Crystals of space group P-3m1: calculated volume per atom, minimum optical phonon frequency and maximum zone-centre phonon frequency without LO shift

We report the volume per atom, minimum optical phonon frequency and maximum zone-centre phonon frequency without LO shift of 11 crystals of space group P-3m1, calculated at the PET-OMat-S level with UPET.

```json
[
  {"crystal": "Hg2SnTe2Se", "volume per atom (Å³)": 28.70, "min. optical phonon at Γ (cm⁻¹)": -41.44, "max. phonon at Γ, no LO shift (cm⁻¹)": 120.7},
  {"crystal": "In3Ag2", "volume per atom (Å³)": 23.98, "min. optical phonon at Γ (cm⁻¹)": 48.42, "max. phonon at Γ, no LO shift (cm⁻¹)": 145.2},
  {"crystal": "Fe3Co2Pt", "volume per atom (Å³)": 12.48, "min. optical phonon at Γ (cm⁻¹)": 110.25, "max. phonon at Γ, no LO shift (cm⁻¹)": 257.8},
  {"crystal": "TlIr2Si2", "volume per atom (Å³)": 17.43, "min. optical phonon at Γ (cm⁻¹)": -37.25, "max. phonon at Γ, no LO shift (cm⁻¹)": 386.7},
  {"crystal": "Hf4Sn2CN", "volume per atom (Å³)": 17.16, "min. optical phonon at Γ (cm⁻¹)": 52.64, "max. phonon at Γ, no LO shift (cm⁻¹)": 591.5},
  {"crystal": "CrNiP2", "volume per atom (Å³)": 12.55, "min. optical phonon at Γ (cm⁻¹)": 183.16, "max. phonon at Γ, no LO shift (cm⁻¹)": 353.6},
  {"crystal": "MnCo2RuGe2", "volume per atom (Å³)": 12.67, "min. optical phonon at Γ (cm⁻¹)": 152.89, "max. phonon at Γ, no LO shift (cm⁻¹)": 258.2},
  {"crystal": "Cr2Mo4CN", "volume per atom (Å³)": 12.78, "min. optical phonon at Γ (cm⁻¹)": -84.76, "max. phonon at Γ, no LO shift (cm⁻¹)": 646.3},
  {"crystal": "Zn2SnS3", "volume per atom (Å³)": 19.20, "min. optical phonon at Γ (cm⁻¹)": -88.75, "max. phonon at Γ, no LO shift (cm⁻¹)": 257.7},
  {"crystal": "Co2NiCu3", "volume per atom (Å³)": 11.34, "min. optical phonon at Γ (cm⁻¹)": 97.35, "max. phonon at Γ, no LO shift (cm⁻¹)": 267.2},
  {"crystal": "Fe2Pd", "volume per atom (Å³)": 13.33, "min. optical phonon at Γ (cm⁻¹)": -34.55, "max. phonon at Γ, no LO shift (cm⁻¹)": 244.2}
]
```

- The largest volume per atom in the table belongs to Hg2SnTe2Se (28.70 Å³), and the smallest to Co2NiCu3 (11.34 Å³).
- A higher minimum optical phonon frequency is, for the most part, accompanied by a smaller volume per atom.
- In3Ag2 and Cr2Mo4CN run counter to this tendency. The minimum optical phonon frequency of In3Ag2 (48.42 cm⁻¹) exceeds that of Cr2Mo4CN (-84.76 cm⁻¹), whereas the volume per atom of In3Ag2 (23.98 Å³) is larger than that of Cr2Mo4CN (12.78 Å³).
- A second counter-example is provided by Hg2SnTe2Se and Zn2SnS3, where Hg2SnTe2Se has the higher minimum optical phonon frequency (-41.44 cm⁻¹ and -88.75 cm⁻¹, respectively) but its volume per atom is larger (28.70 Å³ and 19.20 Å³, respectively).
- Among the 3 crystals that contain tin, the mean volume per atom is 21.69 Å³. The remaining crystals have a mean of 14.57 Å³.

Negative entries in the phonon frequency table denote imaginary frequencies, indicating that the structure is not stable in this form.